Calculated effective hole mass and minimum optical phonon frequency: crystals that contain cadmium

This table covers 6 crystals that contain cadmium. For each crystal it gives effective hole mass and minimum optical phonon frequency, as calculated with HSE06 in the unnamed code.

```
crystal     structure  hole mass (mₑ)  min. optical phonon at Γ (cm⁻¹)
NaCdAgSiS4        I-4            1.22                               47
LiCdAgSiS4        I-4            1.08                               52
CdCuAgSiS4        I-4            0.58                               50
ZrCdN2           P3m1            0.45                               77
HfCdN2           P3m1            0.40                               67
Cd2Ge2AsP3         C2            0.18                               61
```

- The table shows a tendency. As the effective hole mass grows, the minimum optical phonon frequency mostly falls.
- Compare ZrCdN2 with Cd2Ge2AsP3. The effective hole mass of ZrCdN2 is larger: 0.45 mₑ against 0.18 mₑ. The minimum optical phonon frequency of ZrCdN2 is higher: 77 cm⁻¹ against 61 cm⁻¹.
- Of the crystals in the table, NaCdAgSiS4 has the largest effective hole mass, at 1.22 mₑ. The smallest effective hole mass belongs to Cd2Ge2AsP3, at 0.18 mₑ.